# Comparing crystals that contain platinum by formation energy, shear modulus and elastic constant C11

For 12 crystals that contain platinum we calculated the formation energy, shear modulus and elastic constant C11 with PET-OMat-S in UPET, and the results are in the table below. The mean atomic mass is simply derived from the formula, so it does not depend on the calculations.

| crystal | structure | formation energy (eV/atom) | shear modulus (GPa) | C11 (GPa) | mean atomic mass (u) |
|---|---|---|---|---|---|
| Tl2Pt | I4/mcm | −0.07 | 17.63 | 88.07 | 201.3 |
| Al7Pt | R-3m | −0.19 | 21.72 | 103.88 | 48.0 |
| Au7Pt | Fm-3m | −0.01 | 15.92 | 160.61 | 196.7 |
| Co2NiPtSi2Ge2 | P4mm | −0.29 | 55.99 | 188.27 | 71.6 |
| NiCu6Pt | Fm-3m | −0.06 | 57.56 | 196.92 | 79.4 |
| AlNiPt | I4mm | −0.64 | 62.86 | 241.86 | 93.6 |
| Ti2Pt2SiGe | R3m | −0.91 | 62.74 | 254.31 | 97.8 |
| Fe6CoPt | R-3m | −0.06 | 79.51 | 290.56 | 73.6 |
| Pt9Re | P-6m2 | 0.00 | 47.40 | 326.77 | 194.2 |
| Al6CoPtIr4 | P4/mmm | −0.88 | 91.33 | 344.70 | 98.7 |
| NiPtRu2 | P3m1 | 0.03 | 97.42 | 412.93 | 114.0 |
| Fe4CoPt5 | P4/mmm | −0.20 | 140.38 | 445.02 | 125.8 |

Of all crystals in the table, Fe4CoPt5 has the highest elastic constant C11 (445.02 GPa) and Tl2Pt the lowest elastic constant C11 (88.07 GPa). On the whole, the elastic constant C11 and the shear modulus go up together: a higher elastic constant C11 tends to come with a higher shear modulus. Pt9Re and AlNiPt do not follow this. The elastic constant C11 of Pt9Re is higher (326.77 GPa versus 241.86 GPa), but its shear modulus of 47.40 GPa is lower than the 62.86 GPa of AlNiPt.